For 10 crystals of space group C2/m, the table shows transverse speed of sound and maximum zone-centre phonon frequency without LO shift. These are results of MACE-MPA-0 calculations run in MACE 0.3.16.

```
crystal     transverse speed of sound (km/s)  max. phonon at Γ, no LO shift (cm⁻¹)
HgPd2Pt                                  1.7                                 177.9
SrEuGa8                                  1.8                                 219.2
Mn4CdO8                                  2.6                                 528.4
Sr2NbRuO6                                2.8                                 679.9
Al4CuRh                                  3.0                                 370.5
MgHf4Al6Au                               3.1                                 440.6
Co6Pd                                    3.2                                 230.7
Zr3Si2O10                                3.3                                 934.0
Hf2Ti2VN5                                3.7                                 593.9
Mg4HfSiO8                                4.0                                 699.6
```

Crystals with a higher transverse speed of sound mostly have a higher maximum zone-centre phonon frequency without LO shift as well. Not every pair follows the tendency. Co6Pd has a higher transverse speed of sound than Mn4CdO8 (3.2 km/s and 2.6 km/s), but its maximum zone-centre phonon frequency without LO shift is lower (230.7 cm⁻¹ and 528.4 cm⁻¹). The same holds for MgHf4Al6Au compared with Sr2NbRuO6. The transverse speed of sound of MgHf4Al6Au, 3.1 km/s, is higher than the 2.8 km/s of Sr2NbRuO6, yet its maximum zone-centre phonon frequency without LO shift, 440.6 cm⁻¹, is lower than 679.9 cm⁻¹. The lowest maximum zone-centre phonon frequency without LO shift is that of HgPd2Pt, 177.9 cm⁻¹. The highest is that of Zr3Si2O10, 934.0 cm⁻¹. Not all of these crystals need be possible to make. Some of them exist only on paper, and calculations like these cannot tell which.